The table covers 12 point defects in crystals that contain iron. Their gap between filled and empty levels and maximum atomic spin moment were not measured but calculated, using PBEsol as implemented in GPAW 26.7.0.

```json
[
  {"crystal": "Fe2TeSO8F2", "crystal structure": "C2", "defect": "Ni-doped, cell of 28 atoms", "gap between filled and empty levels (eV)": 0.58, "max. spin moment of an atom (μB)": 3.921},
  {"crystal": "AlFe2BiO6", "crystal structure": "R3", "defect": "Pb-doped, cell of 40 atoms", "gap between filled and empty levels (eV)": 0.17, "max. spin moment of an atom (μB)": 3.623},
  {"crystal": "KFeSe2", "crystal structure": "C2/c", "defect": "Fe vacancy, cell of 31 atoms", "gap between filled and empty levels (eV)": 0.10, "max. spin moment of an atom (μB)": 2.649},
  {"crystal": "AlFeBi2O6", "crystal structure": "R3", "defect": "Sn-doped, cell of 40 atoms", "gap between filled and empty levels (eV)": 0.05, "max. spin moment of an atom (μB)": 3.843},
  {"crystal": "BiFeO3", "crystal structure": "R3c", "defect": "Mn-doped, cell of 30 atoms", "gap between filled and empty levels (eV)": 0.05, "max. spin moment of an atom (μB)": 3.609},
  {"crystal": "FeH2SO5", "crystal structure": "C2/c", "defect": "O vacancy (next to 2 H), cell of 35 atoms", "gap between filled and empty levels (eV)": 0.03, "max. spin moment of an atom (μB)": 3.540},
  {"crystal": "NbFeO4", "crystal structure": "P2/c", "defect": "H interstitial, cell of 25 atoms", "gap between filled and empty levels (eV)": 0.02, "max. spin moment of an atom (μB)": 3.858},
  {"crystal": "LaFeBi2O6", "crystal structure": "R3", "defect": "Bi vacancy (3-fold site), cell of 29 atoms", "gap between filled and empty levels (eV)": 0.00, "max. spin moment of an atom (μB)": 3.887},
  {"crystal": "Fe3PO7", "crystal structure": "R3m", "defect": "F-doped, cell of 33 atoms", "gap between filled and empty levels (eV)": 0.00, "max. spin moment of an atom (μB)": 3.918},
  {"crystal": "Ti2FeCuO6", "crystal structure": "R3", "defect": "Cu vacancy, cell of 39 atoms", "gap between filled and empty levels (eV)": 0.00, "max. spin moment of an atom (μB)": 3.860},
  {"crystal": "FePO3", "crystal structure": "R3m", "defect": "Fe vacancy, cell of 39 atoms", "gap between filled and empty levels (eV)": 0.00, "max. spin moment of an atom (μB)": 3.735},
  {"crystal": "FePS3", "crystal structure": "–", "defect": "Fe vacancy, sheet, cell of 29 atoms", "gap between filled and empty levels (eV)": 0.00, "max. spin moment of an atom (μB)": 0.438}
]
```

The largest maximum atomic spin moment in the table belonged to Ni-doped Fe2TeSO8F2 (3.921 μB), the smallest to the Fe vacancy in FePS3 (0.438 μB). The table showed no evident trend linking the gap between filled and empty levels to the maximum atomic spin moment. The 3 crystals that contain sulfur had a mean maximum atomic spin moment of 2.633 μB, the others one of 3.665 μB.